For 8 crystals of space group I-4, the band gap, density, extinction coefficient at 193 nm and lattice parameter a were calculated with PBEsol using GPAW, and the results are collected in the table below.

| crystal | band gap (eV) | density (g/cm³) | extinction coefficient at 193 nm | a (Å) |
|---|---|---|---|---|
| GeSnO4 | 2.8 | 3.783 | 0.3 | 5.4057 |
| TiGeO4 | 3.9 | 2.472 | 1.2 | 5.5270 |
| Sc2CuAgS4 | 1.3 | 3.727 | 1.4 | 5.4809 |
| Cu2HgSnS4 | 0.0 | 5.688 | 1.8 | 5.5032 |
| CuAgHgSiSe4 | 0.0 | 6.290 | 1.9 | 5.8282 |
| Cu2HgSnSe4 | 0.0 | 6.521 | 2.1 | 5.7752 |
| ZnCuAgSiSe4 | 0.3 | 5.433 | 2.1 | 5.5728 |
| Cu2HgSnTe4 | 0.0 | 6.751 | 2.1 | 6.1723 |

Among the 4 crystals that contain mercury, the extinction coefficient at 193 nm averages 2.0, whereas the remaining crystals average 1.2. In most cases, a larger lattice parameter a is accompanied by a higher extinction coefficient at 193 nm. The tendency does not hold for CuAgHgSiSe4 and ZnCuAgSiSe4. The lattice parameter a is 5.8282 Å for CuAgHgSiSe4 and 5.5728 Å for ZnCuAgSiSe4, but the extinction coefficient at 193 nm of CuAgHgSiSe4, 1.9, is lower than the 2.1 of ZnCuAgSiSe4.

Whether each of these crystals can actually be prepared is not determined by calculations of this type, and several exist only on paper.